For 6 crystals of the Cu3Au type, the lattice parameter a, maximum atomic spin moment, formation energy and minimum optical phonon frequency were calculated with HSE06 using the unnamed code. The results are collected in the following table.

| crystal | a (Å) | max. spin moment of an atom (μB) | formation energy (eV/atom) | min. optical phonon at Γ (cm⁻¹) |
|---|---|---|---|---|
| CoCu3 | 3.655 | 2.0 | 0.00 | 168.3 |
| CoAg3 | 4.054 | 2.1 | 0.07 | 108.7 |
| VAu3 | 4.120 | 2.7 | -0.14 | 74.2 |
| Fe3As | 3.740 | 3.1 | -0.19 | 184.9 |
| Fe3Pt | 3.780 | 3.3 | -0.28 | 134.8 |
| FeNi3 | 3.558 | 3.6 | -0.25 | 212.9 |

CoAg3 shows the highest formation energy, 0.07 eV/atom, whereas Fe3Pt shows the lowest, -0.28 eV/atom. There is a general tendency for the maximum atomic spin moment to be smaller in crystals whose formation energy is higher.

CoAg3 and CoCu3 run against this tendency. CoAg3 has the higher formation energy of the two (0.07 eV/atom against 0.00 eV/atom), yet its maximum atomic spin moment is larger (2.1 μB against 2.0 μB). Taking the 3 crystals that contain iron as a group gives a mean formation energy of -0.24 eV/atom, compared with -0.02 eV/atom for the rest of the table.